# Lattice parameter a and density of crystals of space group Fm-3m: calculated values

For each of 6 crystals of space group Fm-3m, the table gives the lattice parameter a and density as calculated with PBEsol+D4 in GPAW 26.7.0.

```
crystal  a (Å)  density (g/cm³)
Ti3Si    6.185             4.82
Ti3Ta    6.418             8.16
Fe3Ge    5.628             8.95
Ti3Sn    6.476             6.41
Ta3Ru    6.374            16.52
Ti3Al    6.343             4.44
```

There is no clear trend linking the lattice parameter a to the density in these results. A pair with almost equal lattice parameter a is Ta3Ru and Ti3Al, at 6.374 Å and 6.343 Å. Their density differs clearly, at 16.52 g/cm³ and 4.44 g/cm³.